The following table summarizes the band gap, lattice parameter c and volume per atom of 10 crystals with the wurtzite structure, as calculated with CP2K at the LDA level.

```
crystal  band gap (eV)  c (Å)  volume per atom (Å³)
AlN                4.6  4.940                 10.15
CuO                0.0  5.335                 10.77
CdO                0.0  5.630                 15.82
CuS                0.0  6.146                 16.47
CuSe               0.0  6.516                 19.38
HgS                0.0  6.737                 24.80
GeSn               0.0  6.991                 27.22
AlSb               1.1  7.088                 28.38
GeTe               0.2  5.999                 32.16
InSb               0.0  7.505                 33.73
```

Crystals with a larger volume per atom tend to have a larger lattice parameter c as well. Contrary to this tendency, GeTe has a larger volume per atom than HgS (32.16 Å³ against 24.80 Å³), while its lattice parameter c is smaller (5.999 Å against 6.737 Å). Of all entries, InSb shows the largest lattice parameter c (7.505 Å) and AlN the smallest (4.940 Å).